# Crystals that contain ytterbium and their mean nearest-neighbour distance and density

We ran r2SCAN calculations in VASP 6.6.1 on 13 crystals that contain ytterbium, and what you see in the table are the resulting mean nearest-neighbour distance and density.

```
crystal            mean nearest-neighbour distance (Å)  density (g/cm³)
YbMg2 (P6_3/mmc)                                3.2253             4.44
YbTe (rock salt)                                3.1519             7.97
NaYbTe2 (R-3m)                                  3.0900             6.10
YbMg2Sb2 (P-3m1)                                2.9214             5.51
NaYbSe2 (R-3m)                                  2.8639             5.99
YbPd2Pb2 (I4/mmm)                               2.8634            10.73
NaYbS2 (R-3m)                                   2.7419             4.99
YbSi (Cmcm)                                     2.7382             7.29
YbPdPt4 (Cmmm)                                  2.7210            16.43
YbPd3Pt2 (Cmmm)                                 2.7111            13.79
YbPd5 (P6/mmm)                                  2.7109            11.08
YbPd4Pt (Cmmm)                                  2.7068            12.44
YbNi2Ge2 (I4/mmm)                               2.4855             9.13
```

There's a tendency here in the other direction. Where the density is higher, the mean nearest-neighbour distance is usually smaller. If you compare YbTe with NaYbS2, it goes against the trend. YbTe has the higher density (7.97 g/cm³ against 4.99 g/cm³), and still its mean nearest-neighbour distance (3.1519 Å) is larger than that of NaYbS2 (2.7419 Å). Look at NaYbS2 2.7419 Å, NaYbSe2 2.8639 Å, NaYbTe2 3.0900 Å. Going down the group, the mean nearest-neighbour distance rises every time.